Table of substitution energy and maximum atomic spin moment for point defects in crystals that contain tantalum

The substitution energy and maximum atomic spin moment shown here for 8 point defects in crystals that contain tantalum come from PBE calculations run in VASP 6.6.1.

| crystal | crystal structure | defect | substitution energy (eV) | max. spin moment of an atom (μB) |
|---|---|---|---|---|
| TaWSe4 | – | Fe-doped, sheet, cell of 36 atoms | 1.44 | 0.00 |
| LiTaO3 | R3c | Hf-doped, cell of 40 atoms | 1.02 | 0.08 |
| LuTaO4 | P2/c | Zr-doped, cell of 24 atoms | 1.37 | 0.12 |
| TaNbO5 | P2_1/m | P-doped, cell of 28 atoms | 6.25 | 0.38 |
| YTaO4 | P2/c | N-doped, cell of 24 atoms | 5.17 | 0.42 |
| Li2TaNbO6 | R3 | Ni-doped, cell of 40 atoms | 4.22 | 1.13 |
| TiTaNbC3 | P3m1 | Mn-doped, cell of 24 atoms | 3.05 | 2.15 |
| TaRe | Cmmm | Mn-doped, cell of 32 atoms | 0.46 | 2.25 |

There is no clear connection between the maximum atomic spin moment and the substitution energy for these crystals.

The defect energies are for neutral defects, with atoms taken from or given to the pure elements.